The table lists defect formation energy, maximum atomic spin moment and maximum gap near the Fermi level for 6 point defects in crystals that contain barium. All values were calculated with PBEsol in GPAW.

| crystal | crystal structure | defect | defect formation energy (eV) | max. spin moment of an atom (μB) | max. gap near the Fermi level (eV) |
|---|---|---|---|---|---|
| BaSr2O3 | P-3m1 | Sr vacancy, cell of 23 atoms | 7.549 | 0.14 | 2.730 |
| BaCl2 | Pnma | Cl vacancy (3-fold site), cell of 23 atoms | 4.407 | 0.02 | 3.998 |
| BaSrCl4 | P4/mmm | Ba vacancy, cell of 23 atoms | 10.325 | 0.08 | 4.949 |
| Ba2SrTi3O9 | Amm2 | Ti vacancy (site 1 of 3), cell of 29 atoms | 14.889 | 0.27 | 2.416 |
| Ba4Ta2O9 | P6_3/m | Ba vacancy (site 2 of 3), cell of 29 atoms | 8.371 | 0.19 | 3.932 |
| Ba3ZrHf2O9 | P4/mmm | Hf vacancy, cell of 29 atoms | 17.058 | 0.33 | 2.893 |

The maximum gap near the Fermi level ranges from 2.416 eV for the Ti vacancy in Ba2SrTi3O9 to 4.949 eV for the Ba vacancy in BaSrCl4. A tendency is seen: as the maximum atomic spin moment rises, the maximum gap near the Fermi level mostly falls. Compare the Ba vacancy in BaSrCl4 (maximum atomic spin moment 0.08 μB, maximum gap near the Fermi level 4.949 eV) with the Cl vacancy in BaCl2 (maximum atomic spin moment 0.02 μB, maximum gap near the Fermi level 3.998 eV). The Ba vacancy in BaSrCl4 has the larger maximum atomic spin moment, yet the larger maximum gap near the Fermi level. Defect energies are for neutral defects, with atoms exchanged with the pure elements.